We report the maximum atomic spin moment, density of states near the Fermi level and mean nearest-neighbour distance of 10 crystals of space group P4/nmm. The values were obtained from PBE calculations in VASP 6.6.1. The calculations do not provide the mean atomic mass. It is obtained from the formula of each crystal.

| crystal | max. spin moment of an atom (μB) | mean atomic mass (u) | DOS within 0.2 eV of the Fermi level (states/eV per atom) | mean nearest-neighbour distance (Å) |
|---|---|---|---|---|
| GdCuSb2 | 6.74 | 116.1 | 0.37 | 2.90 |
| YMnAs2 | 1.92 | 73.4 | 0.43 | 2.65 |
| CrSbPO | 2.01 | 55.2 | 0.47 | 2.30 |
| BaMnGe | 3.41 | 88.3 | 0.51 | 2.83 |
| TaMnP | 1.66 | 89.0 | 0.51 | 2.42 |
| YFeAsS | 1.87 | 62.9 | 0.57 | 2.53 |
| CaMnBi2 | 3.70 | 128.2 | 0.68 | 3.07 |
| BaFeSbF | 2.34 | 83.5 | 0.80 | 2.63 |
| NiPt | 0.73 | 126.9 | 1.45 | 2.54 |
| SmRuSi | 5.50 | 93.2 | 2.66 | 2.65 |

Crystals with a larger mean nearest-neighbour distance tend to have a larger maximum atomic spin moment as well. A departure from this pattern appears for NiPt and CrSbPO. The mean nearest-neighbour distance is larger for NiPt (2.54 Å) than for CrSbPO (2.30 Å), yet the maximum atomic spin moment is smaller for NiPt (0.73 μB) than for CrSbPO (2.01 μB). CaMnBi2 shows the largest mean nearest-neighbour distance, 3.07 Å. At the other end, CrSbPO has the smallest mean nearest-neighbour distance, 2.30 Å. The mean nearest-neighbour distance is almost equal for BaFeSbF (2.63 Å) and SmRuSi (2.65 Å), whereas the maximum atomic spin moment is 2.34 μB and 5.50 μB, respectively.